Here we have 7 point defects in crystals that contain caesium, and for each one the defect formation energy, maximum atomic spin moment and gap between filled and empty levels were calculated with PBE, using SIESTA 5.4.2.

<table>
<tr><th>crystal</th><th>crystal structure</th><th>defect</th><th>defect formation energy (eV)</th><th>max. spin moment of an atom (μB)</th><th>gap between filled and empty levels (eV)</th></tr>
<tr><td>Cs3RbF4</td><td>Pm-3m</td><td>F vacancy (next to 4 Cs and 2 Rb), cell of 31 atoms</td><td>6.60</td><td>0.1</td><td>0.0</td></tr>
<tr><td>Cs2PtCl6</td><td>Fm-3m</td><td>Cs vacancy, cell of 35 atoms</td><td>6.03</td><td>0.1</td><td>0.0</td></tr>
<tr><td>CsNaH2O2</td><td>Pm</td><td>Na vacancy, cell of 47 atoms</td><td>3.05</td><td>0.3</td><td>0.0</td></tr>
<tr><td>CsKPdBr4</td><td>Pmmm</td><td>Pd vacancy, cell of 27 atoms</td><td>2.47</td><td>0.5</td><td>0.5</td></tr>
<tr><td>Cs2CrAgCl6</td><td>P-3m1</td><td>Cl vacancy, cell of 29 atoms</td><td>2.29</td><td>3.7</td><td>0.5</td></tr>
<tr><td>Cs3Sb2Br9</td><td>P-3m1</td><td>H interstitial, cell of 29 atoms</td><td>1.31</td><td>0.6</td><td>0.4</td></tr>
<tr><td>Cs4PtIrF12</td><td>P-3m1</td><td>H interstitial, cell of 37 atoms</td><td>-0.08</td><td>0.5</td><td>0.0</td></tr>
</table>

On the whole, the larger the maximum atomic spin moment, the lower the defect formation energy, as a rule rather than without fail. An exception is the Cl vacancy in Cs2CrAgCl6: its maximum atomic spin moment is larger than that of the H interstitial in Cs4PtIrF12 (3.7 μB against 0.5 μB), yet its defect formation energy is higher (2.29 eV against -0.08 eV).